Effective electron mass and band gap of crystals that contain oxygen

This table holds calculated effective electron mass and band gap for 9 crystals that contain oxygen. The method was PBE, and the program was VASP. Relaxation of the structures was done earlier, with r2SCAN. The mean atomic mass column follows directly from each formula.

\begin{tabular}{lrrr}
\hline
crystal & electron mass (mₑ) & mean atomic mass (u) & band gap (eV) \\
\hline
SrAu2O4 (I4\_1/a) & 2.31 & 78 & 1.60 \\
SrSn2PbO6 (P4/mmm) & 0.24 & 63 & 1.49 \\
Zr3HfO8 (P4/mmm) & 0.85 & 48 & 3.38 \\
Zr4HfO10 (R-3m) & 0.87 & 47 & 3.39 \\
SnSiO4 (Fmmm) & 0.53 & 35 & 2.39 \\
Si3SnO8 (P2) & 0.37 & 28 & 3.91 \\
Al2O3 (Pna2\_1) & 0.38 & 20 & 5.14 \\
SiO2 (P6\_422) & 0.53 & 20 & 5.71 \\
SiCO4 (P2\_1) & 0.57 & 17 & 6.64 \\
\hline
\end{tabular}

The largest band gap is that of SiCO4, at 6.64 eV, and the smallest is that of SrSn2PbO6, at 1.49 eV. Band gap and mean atomic mass tend to move in opposite directions in this table. An exception is SrAu2O4. Its band gap, 1.60 eV, is larger than that of SrSn2PbO6, 1.49 eV, but its mean atomic mass, 78 u, is higher than the 63 u of SrSn2PbO6. Split by whether they contain tin, the crystals give mean band gaps of 2.60 eV for the 3 that do and 4.31 eV for the others. Measured band gaps are usually larger than those calculated with PBE.